### Calculated defect formation energy, outward shift of the neighbours and maximum shift of a host atom of point defects in crystals that contain ruthenium

The following 10 point defects in crystals that contain ruthenium are listed with their defect formation energy, outward shift of the neighbours and maximum shift of a host atom, as calculated with PBE in the program VASP.

```
crystal    crystal structure                                                                        defect  defect formation energy (eV)  mean outward shift of neighbours (Å)  max. shift of a host atom (Å)
RuMoP                  P-62m                                           Ru-on-Mo antisite, cell of 27 atoms                        −0.017                                 0.002                          0.038
TiTaRu2               P4/mmm                                           Ta-on-Ru antisite, cell of 32 atoms                         0.338                                 0.018                          0.045
LaRuSi                P4/nmm                                                  La vacancy, cell of 23 atoms                         2.883                                −0.016                          0.052
Al6Cu2Ru               P-3m1                                                  Ru vacancy, cell of 35 atoms                         1.375                                −0.001                          0.062
Ru4Si3Ge                  R3                                                  Ge vacancy, cell of 31 atoms                         2.221                                −0.068                          0.138
Ru3WO8                  P2/m                                     O vacancy (site 2 of 4), cell of 23 atoms                         3.480                                −0.116                          0.150
TiRuO4               P-42_1m                                                  Ru vacancy, cell of 23 atoms                         3.969                                 0.139                          0.218
LaRu3C2               P6/mmm                                           Ru-on-La antisite, cell of 36 atoms                         2.636                                −0.053                          0.219
Sr2NbRuO6               I4/m                                                  Sr vacancy, cell of 29 atoms                         4.629                                 0.038                          0.267
RuSb2                   Pnnm  Sb-on-Ru antisite, +0.8% biaxial strain in the (001) plane, cell of 24 atoms                         3.405                                 0.266                          0.367
```

Among these crystals, the maximum shift of a host atom is largest for the Sb-on-Ru antisite in RuSb2 and smallest for the Ru-on-Mo antisite in RuMoP, at 0.367 Å and 0.038 Å respectively. Crystals with a larger maximum shift of a host atom tend to have a higher defect formation energy as well. The trend does not hold everywhere. Compared with the La vacancy in LaRuSi, the Ge vacancy in Ru4Si3Ge has a larger maximum shift of a host atom (0.138 Å against 0.052 Å), but its defect formation energy is lower (2.221 eV against 2.883 eV).

The defects are neutral, and their energies are for atoms exchanged with the pure elements.